For 9 crystals of three elements I calculated the densities of states near the Fermi level with PBEsol, using GPAW, and the following table sets out the results. The crystal structures had been relaxed beforehand with a different method, PBE. One column differs from the others: the mean atomic mass is given by the formula, not by the calculations.

| crystal | structure | mean atomic mass (u) | DOS within 0.2 eV of the Fermi level (states/eV per atom) |
|---|---|---|---|
| MgNi3C | Pm-3m | 42.48 | 0.9 |
| Sc2GaBi3 | P-6m2 | 131.10 | 0.7 |
| Zr2InAu2 | P4/mbm | 138.24 | 0.6 |
| Pd5GePb | R3m | 115.99 | 0.6 |
| BiSbSe3 | Immm | 113.53 | 0.6 |
| NaCrN2 | I-42d | 25.75 | 0.5 |
| AuSn2Pb2 | Aea2 | 169.76 | 0.5 |
| AuGe2Pb2 | Aea2 | 151.33 | 0.4 |
| BaCd3O4 | Pm-3m | 67.32 | 0.1 |

I can make out no clear relation between density of states near the Fermi level and mean atomic mass in this table. Of the crystals in the table, MgNi3C has the highest density of states near the Fermi level (0.9 states/eV per atom) and BaCd3O4 the lowest (0.1 states/eV per atom).